Each row of the table corresponds to one of 10 crystals of space group Imm2 and gives its shear modulus, density and Debye temperature. The values were calculated with PET-OMat-S using UPET.

```
crystal       shear modulus (GPa)  density (g/cm³)  elastic Debye temperature (K)
Ga2InAsP2                      38            4.600                            330
AlIn2As2P                      31            4.606                            287
Ga3As2P                        41            4.737                            343
Cd5TeSe3S                      15            5.250                            184
HfTiNbN3                      125            9.212                            551
Hf2TiNb2C2N3                  145            9.654                            571
HfCrN2                        129           10.186                            538
RhRu3                         158           12.195                            497
Hf3MoN4                       145           12.723                            500
HfWN2                         169           14.604                            505
```

Among the crystals listed, the highest density belongs to HfWN2 (14.604 g/cm³) and the lowest density to Ga2InAsP2 (4.600 g/cm³). Looking at the density and the shear modulus side by side, the two tend to increase together: a higher density mostly comes with a higher shear modulus. Set against Ga2InAsP2, Cd5TeSe3S breaks the pattern: with 5.250 g/cm³ its density is higher than the 4.600 g/cm³ of Ga2InAsP2, but with 15 GPa its shear modulus is lower than the 38 GPa of Ga2InAsP2.